**Calculated electron affinity and band gap for films with (100) faces that contain arsenic**

The table lists electron affinity and band gap for 10 films with (100) faces that contain arsenic, calculated with HSE06@PBE in GPAW. The input structures are PBEsol relaxed structures.

```
crystal         crystal structure    film  electron affinity (eV)  band gap (eV)
Al4GaAs5(100)                Imm2   6.0 Å                     4.9          0.824
Al3SbAs2(100)                Imm2   6.2 Å                     4.9          0.709
AlGa2AsP2(100)              I-4m2   5.9 Å                     4.8          0.888
Al2InAsP2(100)               Imm2   6.0 Å                     4.7          1.119
Ga2AsP(100)                 P-4m2   5.9 Å                     4.7          0.794
Ga3SbAs2(100)                  C2  18.5 Å                     3.8          1.209
Ga5As3P2(100)                Imm2   7.9 Å                     3.8          1.692
AlGa2As3(100)                Imm2   8.1 Å                     3.8          1.678
Ga3AsP2(100)               Cmc2_1  17.5 Å                     3.6          1.900
In3AsP2(100)                I-4m2   4.2 Å                     3.3          2.288
```

Band gap spans from 0.709 eV for Al3SbAs2(100) to 2.288 eV for In3AsP2(100). On the whole, electron affinity runs against band gap: the larger the band gap, the smaller the electron affinity, with exceptions. One exception: the band gap of AlGa2AsP2(100) is larger than that of Ga2AsP(100), 0.888 eV against 0.794 eV, yet its electron affinity, 4.8 eV, is larger than 4.7 eV.